The table lists the refractive index and Debye temperature of 12 crystals that contain lithium, calculated with PBE in Quantum ESPRESSO 7.5.

| crystal | structure | long-wavelength refractive index | elastic Debye temperature (K) |
|---|---|---|---|
| LiI | wurtzite | 1.776 | 130.70 |
| NaLiSc2F8 | P2/m | 1.556 | 359.26 |
| Li2TaNbO6 | R3 | 2.279 | 515.61 |
| NaLi3H4 | Pmmm | 1.955 | 844.51 |
| Li2BrCl | P4/mmm | 1.781 | 311.23 |
| KLi2AgF4 | I-4 | 1.518 | 251.20 |
| Na3LiH4 | Pm-3m | 1.811 | 575.17 |
| LiNbO3 | R3c | 2.292 | 528.64 |
| Li8SeO3 | Pm-3m | 1.862 | 527.99 |
| LiBr | rock salt | 1.848 | 259.67 |
| LiCl | rock salt | 1.717 | 403.97 |
| Li4H3Cl | Pm-3m | 1.896 | 708.02 |

The refractive index is highest for LiNbO3, at 2.292, and lowest for KLi2AgF4, at 1.518. The Debye temperature and the refractive index tend to rise together: a higher Debye temperature usually comes with a higher refractive index. Na3LiH4 and Li2TaNbO6 go against this tendency. Na3LiH4 has the higher Debye temperature (575.17 K against 515.61 K), yet its refractive index is lower: 1.811 against 2.279. Averaged over the 3 crystals that contain oxygen, the refractive index is 2.144. For the rest it is 1.762.